**A table of crystals of three elements with net spin moments per atom**

Here are 13 crystals of three elements. We calculated their net spin moments per atom with LDA, using GPAW. Before these runs, the structures had already been relaxed, using PBEsol. Everything is calculated except the mean atomic mass. That one you read off the formula.

| crystal | structure | mean atomic mass (u) | net moment per atom (μB) |
|---|---|---|---|
| TiCo6Si6 | P6/mmm | 43.84 | 0.00 |
| AlCoCu | Imma | 49.82 | 0.27 |
| V2HgS4 | spinel | 61.53 | 0.55 |
| Fe3Co4Pd | Pm | 63.71 | 1.85 |
| YVAs2 | P4/mmm | 72.42 | 0.00 |
| CoCu2Ag | Pmm2 | 73.47 | 0.37 |
| FePtB | Ima2 | 87.25 | 0.73 |
| HfVSe4 | Cmmm | 90.89 | 0.17 |
| VPtSi | P6_3/mmc | 91.37 | 0.03 |
| Co2RhIr | P2/m | 103.25 | 1.04 |
| FeCo3Pt2 | P3m1 | 103.80 | 1.32 |
| Nb2FePt3 | R-3m | 137.82 | 0.38 |
| NiAgIr6 | P-6m2 | 164.99 | 0.14 |

Split the table. The 4 crystals that contain iron have a mean net spin moment per atom of 1.07 μB. The others have 0.29 μB. What about the net spin moment per atom and the mean atomic mass? In this table I don't see a clear link between them.